Calculated work function and density of states near the Fermi level for films that contain platinum

Below are the work function and density of states near the Fermi level of 8 films that contain platinum. Every value was computed with PBE using Quantum ESPRESSO 7.5.

```
crystal         crystal structure                     film  work function (eV)  DOS within 0.2 eV of the Fermi level (states/eV per atom)
Pd2Pt(110)                      –   8 Å, Pt at the surface               5.361                                                      2.306
NiCu3Pt(001)                    –  13 Å, Pt at the surface               5.308                                                      0.921
Zr3Pt2Si5(010)                  –  10 Å, Pt at the surface               5.018                                                      0.476
PdPtSi2(100)               Pmn2_1                    7.1 Å               4.771                                                      0.391
Cu2Pt(11-20)            CdI2 type                    6.7 Å               4.727                                                      0.625
PtIrSi2(001)               P2_1/m                   18.3 Å               4.710                                                      0.240
Al3NiPt(11-20)                  –   8 Å, Al at the surface               4.683                                                      0.347
Ca2MgPdPt(100)               Imm2                    6.5 Å               3.527                                                      0.457
```

The density of states near the Fermi level ranges from 0.240 states/eV per atom for PtIrSi2(001) up to 2.306 states/eV per atom for Pd2Pt(110). A higher density of states near the Fermi level tends to go with a larger work function, although not in every case. This does not hold for Ca2MgPdPt(100) and PtIrSi2(001). The density of states near the Fermi level of Ca2MgPdPt(100) is higher (0.457 states/eV per atom against 0.240 states/eV per atom), but its work function of 3.527 eV is smaller than the 4.710 eV of PtIrSi2(001).